## Electron affinity, surface energy, mean nearest-neighbour distance and band gap, calculated for films that contain lead

We calculated electron affinity, surface energy, mean nearest-neighbour distance and band gap for 11 films that contain lead with r2SCAN+rVV10, running the unnamed code. The values follow.

```
crystal	crystal structure	film	electron affinity (eV)	surface energy (J/m²)	mean nearest-neighbour distance (Å)	band gap (eV)
SnPbSeS(11-20)	R3m	6.4 Å	3.935	0.542	2.630	0.41
K2Ge2Pb2O7(10-10)	P-3	15.0 Å	2.168	0.785	1.957	2.87
SiGe2Pb3C6(10-10)	P31m	5.2 Å	4.480	1.115	1.870	0.20
SnPb2Se3(11-20)	P-3m1	4.3 Å	3.252	0.314	2.780	1.52
CdPbSeS(11-20)	R3m	8.3 Å	3.468	0.411	2.602	2.00
SnPb2Te2Se(10-10)	P-3m1	15.7 Å	3.855	0.482	2.995	0.63
MoPbO4(001)	I4_1/a	15.4 Å	4.384	0.487	1.899	2.80
RbPb2AsBr2(11-20)	P-6m2	6.4 Å	3.805	0.419	3.028	0.81
Pb3SeS2(010)	Immm	12.0 Å	3.101	0.317	2.763	1.52
PbO2(010)	Pbcn	5.9 Å	6.947	1.235	2.101	0.77
CdPbTe2(11-20)	R-3m	4.5 Å	3.854	0.288	2.850	1.30
```

Mean nearest-neighbour distance and surface energy tend to move in opposite directions in this table. An exception is SnPb2Te2Se(10-10). Its mean nearest-neighbour distance, 2.995 Å, is larger than that of Pb3SeS2(010), 2.763 Å, but its surface energy, 0.482 J/m², is higher than the 0.317 J/m² of Pb3SeS2(010). For SiGe2Pb3C6(10-10) and MoPbO4(001) the mean nearest-neighbour distances are nearly equal, 1.870 Å and 1.899 Å, while the surface energies differ clearly, 1.115 J/m² and 0.487 J/m².